## Films with (10-10) faces: calculated density of states near the Fermi level and work function

In the table, calculated values of the density of states near the Fermi level and work function are given for 14 films with (10-10) faces. The calculations were performed with Quantum ESPRESSO at the PBE level. Prior to these calculations, the structures were relaxed with PBEsol.

\begin{tabular}{lrrrr}
\hline
crystal & crystal structure & film & DOS within 0.2 eV of the Fermi level (states/eV per atom) & work function (eV) \\
\hline
ZrTi2(10-10) & P6/mmm & 4.0 Å & 2.549 & 3.58 \\
Tc(10-10) & hcp & 7.1 Å & 1.111 & 4.53 \\
BaCaMg4(10-10) & – & 11 Å, Ba at the surface & 0.902 & 2.49 \\
VP(10-10) & NiAs type & 10.7 Å & 0.870 & 4.73 \\
Al5Ru3Ge(10-10) & – & 15 Å, Ge at the surface & 0.599 & 4.51 \\
ZnNiTe2(10-10) & P-3m1 & 14.6 Å & 0.587 & 4.74 \\
Ta2GaC(10-10) & – & 8 Å, Ga at the surface & 0.581 & 4.26 \\
LiTiS2(10-10) & P-3m1 & 14.7 Å & 0.515 & 4.60 \\
VMoN2(10-10) & P-3m1 & 9.6 Å & 0.502 & 4.33 \\
PdTe2(10-10) & CdI2 type & 17.5 Å & 0.441 & 4.71 \\
SiC(10-10) & NiAs type & 7.4 Å & 0.430 & 5.99 \\
TaMoN2(10-10) & P-3m1 & 9.9 Å & 0.397 & 4.23 \\
YSc2N3(10-10) & P-3m1 & 8.5 Å & 0.378 & 3.64 \\
ZrN(10-10) & NiAs type & 5.5 Å & 0.234 & 3.83 \\
\hline
\end{tabular}

No systematic dependence of the work function on the density of states near the Fermi level can be discerned from these data. The largest work function in the table is found for SiC(10-10) (5.99 eV), and the smallest for BaCaMg4(10-10) (2.49 eV).